Crystals of space group Pm and their calculated formation energy and mean nearest-neighbour distance

The formation energy and mean nearest-neighbour distance of the 7 crystals of space group Pm in the following table are calculated values, obtained with MACE-MPA-0 as implemented in MACE. Unlike the other columns, the mean atomic mass is derived from the formula rather than calculated.

| crystal | formation energy (eV/atom) | mean nearest-neighbour distance (Å) | mean atomic mass (u) |
|---|---|---|---|
| Si3Sn3N8 | −0.3791 | 1.82 | 39 |
| YScInN3 | −1.1022 | 2.31 | 48 |
| ZrSi3O8 | −2.8783 | 1.70 | 25 |
| NaLiMn2S4 | −0.6810 | 2.29 | 34 |
| Ge6SnC | 0.3183 | 2.25 | 71 |
| MgZn2CuO4 | −1.5908 | 1.98 | 35 |
| In4As3P | −0.2494 | 2.63 | 89 |

- In general, a higher mean atomic mass goes along with a higher formation energy in this set.
- The tendency does not hold for every pair. YScInN3 has the higher mean atomic mass (48 u against 39 u for Si3Sn3N8), yet its formation energy of −1.1022 eV/atom is lower than that of Si3Sn3N8, at −0.3791 eV/atom.
- The formation energy is highest for Ge6SnC, at 0.3183 eV/atom, and lowest for ZrSi3O8, at −2.8783 eV/atom.